What follows is a table of 12 crystals that contain tin with their density of states near the Fermi level, volume per atom, formation energy and density, each value calculated with PBEsol in the unnamed plane-wave code.

| crystal | structure | DOS within 0.2 eV of the Fermi level (states/eV per atom) | volume per atom (Å³) | formation energy (eV/atom) | density (g/cm³) |
|---|---|---|---|---|---|
| Sn3Sb | I-42d | 0.5 | 27.278 | -0.017 | 7.27 |
| ScPd2Sn | Heusler | 0.5 | 17.107 | -0.913 | 9.14 |
| NiPd2Sn4 | Cm | 0.4 | 19.335 | -0.428 | 9.16 |
| TiPd2Sn | Heusler | 0.6 | 16.222 | -0.643 | 9.71 |
| GeSn3 | I-42d | 0.5 | 24.791 | 0.032 | 7.18 |
| LuPd2Sn | Heusler | 0.4 | 18.121 | -0.897 | 11.60 |
| NiSn | NiAs type | 0.5 | 16.759 | -0.305 | 8.79 |
| Au5Sn | R32 | 0.3 | 17.875 | -0.064 | 17.09 |
| Nb8Sn | I4/mmm | 1.1 | 17.940 | -0.051 | 8.86 |
| AuSn | NiAs type | 0.3 | 22.554 | -0.210 | 11.62 |
| SiGe2Sn3 | P3m1 | 0.0 | 28.026 | 0.068 | 5.23 |
| PtSn | NiAs type | 0.4 | 20.030 | -0.600 | 13.01 |

The volume per atom follows the formation energy fairly well, in the sense that crystals whose formation energy is higher mostly have a larger volume per atom too. Not every pair fits, though. NiSn has a formation energy of -0.305 eV/atom and LuPd2Sn one of -0.897 eV/atom, so NiSn is the one with the higher formation energy, and still its volume per atom of 16.759 Å³ is smaller than the 18.121 Å³ of LuPd2Sn. The formation energy ranges from -0.913 eV/atom for ScPd2Sn up to 0.068 eV/atom for SiGe2Sn3. The 4 crystals that contain palladium have a mean formation energy of -0.720 eV/atom, while the others average -0.143 eV/atom.